Here you find 6 films with (110) faces with their electron affinity, ionisation energy and mean nearest-neighbour distance, each calculated with PBEsol in VASP.

| crystal | crystal structure | film | electron affinity (eV) | ionisation energy (eV) | mean nearest-neighbour distance (Å) |
|---|---|---|---|---|---|
| Pb3TeSe2(110) | I4/mmm | 6.2 Å | 3.4 | 4.4 | 2.8841 |
| NaLaS2(110) | I4_1/amd | 4.1 Å | 2.0 | 4.9 | 2.6594 |
| ZnO(110) | rock salt | 12.1 Å | 5.2 | 5.2 | 2.0672 |
| HgSe(110) | zinc blende | 13.0 Å | 5.0 | 5.2 | 2.6047 |
| GaCuSe2(110) | I-42d | 5.9 Å | 4.7 | 5.3 | 2.3597 |
| NbBO4(110) | I4_1/amd | 6.6 Å | 5.1 | 7.9 | 1.5733 |

- Sort the table by mean nearest-neighbour distance, and the ionisation energy mostly decreases along it.
- The tendency breaks for GaCuSe2(110) and ZnO(110). With 2.3597 Å against 2.0672 Å, the mean nearest-neighbour distance of GaCuSe2(110) is larger, yet its ionisation energy (5.3 eV) is higher than that of ZnO(110) (5.2 eV).
- Pb3TeSe2(110) has the largest mean nearest-neighbour distance in the table, 2.8841 Å, and NbBO4(110) has the smallest, 1.5733 Å.